## Table of band gap and effective electron mass for crystals that contain oxygen

We calculate the band gap and effective electron mass of 14 crystals that contain oxygen with mBJ, using VASP, and collect the results in the table below. You start from structures that were already relaxed with r2SCAN. Unlike the other columns, the mean atomic mass comes from the chemical formula, not from a calculation.

| crystal | structure | mean atomic mass (u) | band gap (eV) | electron mass (mₑ) |
|---|---|---|---|---|
| KTi2BiO6 | Fm-3m | 43.98 | 2.5 | 0.4 |
| HfTi2Pb3O9 | P-3m1 | 69.32 | 2.8 | 0.9 |
| K2CaC2O6 | R-3m | 21.66 | 6.7 | 1.3 |
| LaYMgO4 | I4mm | 45.16 | 4.1 | 1.1 |
| HgPb2B2O6 | R-3m | 66.60 | 3.3 | 0.6 |
| Zn4AlInO7 | P6_3/mmc | 39.64 | 2.9 | 0.4 |
| Ge2SnO6 | C222 | 40.00 | 4.9 | 0.5 |
| Na2Bi2S3O | Imm2 | 72.01 | 0.6 | 0.5 |
| AlGaIn2S5O | Cm | 50.26 | 1.7 | 0.2 |
| Cd4SiGeO8 | P2/m | 48.45 | 2.7 | 0.3 |
| SnO2 | P6_222 | 50.24 | 4.4 | 0.5 |
| MgSiO3 | P2_1/c | 20.08 | 7.0 | 0.5 |
| Sr2SnPbO6 | Fm-3m | 59.71 | 1.1 | 0.2 |
| CaCd3C4O12 | P-1 | 30.87 | 5.9 | 0.9 |

The mean atomic mass and the band gap mostly move in opposite directions: where the mean atomic mass is higher, the band gap is usually smaller. Compare HgPb2B2O6 and KTi2BiO6: the mean atomic mass is 66.60 u for HgPb2B2O6 and 43.98 u for KTi2BiO6, while the band gap is 3.3 eV and 2.5 eV. So HgPb2B2O6 has the higher mean atomic mass but a larger band gap.